The table lists density, Grüneisen parameter and isotopically pure lattice thermal conductivity at 300 K for 10 crystals of space group P-43m that contain antimony. All values are calculated with PBEsol in VASP 6.6.1.

| crystal | density (g/cm³) | Grüneisen parameter at 300 K | lattice thermal conductivity at 300 K, single isotopes (W/(m K)) |
|---|---|---|---|
| Ga3InSb4 | 5.60 | 0.72 | 14.57 |
| In4SbP3 | 5.07 | 0.62 | 16.70 |
| Al3InSb4 | 4.64 | 0.52 | 16.79 |
| Ga4SbAs3 | 5.38 | 0.76 | 23.64 |
| Al4Sb3P | 3.90 | 0.50 | 27.75 |
| Ga4SbP3 | 4.65 | 0.74 | 28.98 |
| AlGa3Sb4 | 5.22 | 0.68 | 31.77 |
| Al4SbP3 | 2.98 | 0.49 | 32.88 |
| B4SbP3 | 4.13 | 0.76 | 186.36 |
| B4Sb3P | 5.66 | 0.84 | 226.69 |

B4Sb3P tops the table in density with 5.66 g/cm³, and Al4SbP3 comes last with 2.98 g/cm³. On the whole, the larger the Grüneisen parameter, the higher the density. An exception is B4SbP3: its Grüneisen parameter is larger than that of AlGa3Sb4 (0.76 against 0.68), yet its density is lower (4.13 g/cm³ against 5.22 g/cm³). The 4 crystals that contain aluminium have a mean density of 4.18 g/cm³, the others 5.08 g/cm³.